The table below gives calculated mean nearest-neighbour distance and band gap for 11 crystals that contain scandium, obtained with PBE as implemented in VASP. Unlike the other columns, the mean atomic mass comes straight from the composition and involves no calculation of the crystal.

| crystal | structure | mean nearest-neighbour distance (Å) | mean atomic mass (u) | band gap (eV) |
|---|---|---|---|---|
| CsScMo2O8 | P-3m1 | 1.93 | 41.5 | 3.6 |
| Sc2Ga2P3N | I4/mmm | 2.33 | 42.0 | 0.0 |
| ScF3 | Pnma | 2.05 | 25.5 | 5.7 |
| LaSc2BiO6 | P3m1 | 2.21 | 53.4 | 1.8 |
| ScTaS2 | P-3m1 | 2.56 | 72.5 | 0.0 |
| CsKNaScF6 | Pmmm | 2.26 | 35.4 | 4.7 |
| YSc8InN10 | P-1 | 2.23 | 35.2 | 0.5 |
| LuScGa2O6 | P-3m1 | 2.00 | 45.5 | 2.6 |
| Sc2O3 | C2/m | 2.02 | 27.6 | 4.1 |
| K2ScTa2O8 | P4/mmm | 2.25 | 47.2 | 0.0 |
| ScNiP | Pnma | 2.44 | 44.9 | 0.0 |

The largest mean nearest-neighbour distance in the table belongs to ScTaS2 (2.56 Å), and the smallest to CsScMo2O8 (1.93 Å). On the whole, mean nearest-neighbour distance and band gap move in opposite directions: where the mean nearest-neighbour distance is larger, the band gap tends to be smaller. The trend does not hold for ScF3 and CsScMo2O8. Although ScF3 has the larger mean nearest-neighbour distance of the two (2.05 Å versus 1.93 Å), its band gap of 5.7 eV is larger than that of CsScMo2O8 (3.6 eV). CsKNaScF6 and K2ScTa2O8 have nearly the same mean nearest-neighbour distance (2.26 Å and 2.25 Å) but clearly different values of band gap (4.7 eV and 0.0 eV).